## Poisson's ratio, shear modulus and longitudinal speed of sound of crystals of space group Pm-3m that contain chlorine

We start from a table of 6 crystals of space group Pm-3m that contain chlorine. The columns give the Poisson's ratio, shear modulus and longitudinal speed of sound, which were obtained from PBEsol calculations run in GPAW.

```
crystal   Poisson's ratio  shear modulus (GPa)  longitudinal speed of sound (km/s)
Cs3AgCl4           0.3264                 7.26                                2.75
Na4Br3Cl           0.2619                12.84                                3.62
Na4BrCl3           0.2587                14.54                                4.21
Ca3SbCl3           0.2373                22.61                                4.81
Ca3AsCl3           0.2306                27.16                                5.34
Ca3PCl3            0.2308                28.88                                5.86
```

In most rows, the Poisson's ratio is lower when the longitudinal speed of sound is higher. This is a tendency rather than a strict rule. Compare Ca3PCl3 and Ca3AsCl3. Ca3PCl3 has the higher longitudinal speed of sound, 5.86 km/s against 5.34 km/s. But its Poisson's ratio, 0.2308, is higher than the 0.2306 of Ca3AsCl3.